### Worked example: energy above the bulk and minimum direct gap of sheets that contain bismuth

The table below lists the energy above the bulk and minimum direct gap of 9 sheets that contain bismuth. All values were calculated with rev-vdW-DF2 in VASP 6.6.1.

```json
[
  {"crystal": "BiSb3Te3Se3", "form": "single layer", "energy above the bulk (J/m²)": 0.4, "minimum direct gap (eV)": 0.93},
  {"crystal": "BiSbSe3", "form": "3 layers", "energy above the bulk (J/m²)": 0.3, "minimum direct gap (eV)": 0.28},
  {"crystal": "AgBiPCl", "form": "single layer", "energy above the bulk (J/m²)": 0.8, "minimum direct gap (eV)": 0.87},
  {"crystal": "GaBi2SbTe6", "form": "single layer", "energy above the bulk (J/m²)": 0.4, "minimum direct gap (eV)": 0.68},
  {"crystal": "InSnBiTe4", "form": "single layer", "energy above the bulk (J/m²)": 0.4, "minimum direct gap (eV)": 0.66},
  {"crystal": "Bi2Te2Se", "form": "single layer", "energy above the bulk (J/m²)": 0.4, "minimum direct gap (eV)": 1.24},
  {"crystal": "MoBiN3", "form": "single layer", "energy above the bulk (J/m²)": 2.1, "minimum direct gap (eV)": 0.32},
  {"crystal": "PbBi2Se4", "form": "2 layers", "energy above the bulk (J/m²)": 0.3, "minimum direct gap (eV)": 0.47},
  {"crystal": "Bi3SbTeSe3S2", "form": "single layer", "energy above the bulk (J/m²)": 0.3, "minimum direct gap (eV)": 1.15}
]
```

If the minimum direct gap and the energy above the bulk of the crystals are compared, no clear pattern is found. When the mean minimum direct gap is taken separately, 0.93 eV is obtained for the 5 crystals that contain tellurium and 0.48 eV for the others.